Crystals of three elements: calculated Fermi velocities

For 11 crystals of three elements, the table reports Fermi velocities as obtained from calculations with PBEsol. These calculations were carried out in ABINIT. Unlike the other columns, the mean atomic mass comes from the formula alone.

```
crystal,structure,mean Fermi velocity (×10⁵ m/s),mean atomic mass (u)
TiNiSi2,P4/mmm,4.219,41
TaVC2,P-6m2,2.761,64
AlCuAg,P3m1,9.281,66
ZrHfN2,R-3m,8.691,74
Ga2TeS,R-3m,9.731,75
GaBiN2,P4/mmm,7.664,77
HfSiGe2,R3m,2.145,88
WSiGe,I4mm,4.986,95
HfWN2,P-6m2,2.756,98
Cd2BiBr,P3m1,4.408,128
TaWSi,P3m1,5.126,131
```

Knowing the Fermi velocity of a crystal in this table says little about its mean atomic mass. At 9.731 ×10⁵ m/s, the Fermi velocity of Ga2TeS is the highest in the set. At 2.145 ×10⁵ m/s, that of HfSiGe2 is the lowest.